### Longitudinal speed of sound and elastic constant C12 in a set of crystals that contain lithium

The table below gives the longitudinal speed of sound and elastic constant C12 of 14 crystals that contain lithium. I calculated all values with MACE-MPA-0 in MACE 0.3.16.

```
crystal             longitudinal speed of sound (km/s)  C12 (GPa)
LiGaC (P6_3/mmc)                                 5.243     186.72
NaLiNi4O6 (P-3m1)                                6.468     119.99
Li4MgRh2Pb (R3m)                                 3.683      39.82
Li3NbS4 (P-43m)                                  3.958       3.08
LiCuO2 (R-3m)                                    6.189     102.18
Li2VSe2 (P-4m2)                                  3.587      17.30
LiTiSnBiO6 (R3)                                  5.278      92.92
LiTaNbAgO6 (R3)                                  5.014      61.88
Li2TaPO6 (R3)                                    7.399      50.71
LiInO2 (R-3m)                                    5.172      78.11
Li2BiSbS4 (P4/mmm)                               4.744      21.97
Li6PtPb2 (P-62m)                                 2.725      15.42
Na3LiNb4N8 (R-3m)                                6.899      91.89
LiScPb2O6 (P-31m)                                5.341     104.98
```

As a tendency, the elastic constant C12 and the longitudinal speed of sound rise together: the crystals whose elastic constant C12 is higher are mostly those whose longitudinal speed of sound is higher. The tendency does not hold for LiGaC and Li2TaPO6. The elastic constant C12 is 186.72 GPa for LiGaC and 50.71 GPa for Li2TaPO6, so it is higher for LiGaC, whereas the longitudinal speed of sound of LiGaC (5.243 km/s) is lower than that of Li2TaPO6 (7.399 km/s).

Whether each of these crystals can actually be made is not shown by such calculations. Some are known only on paper.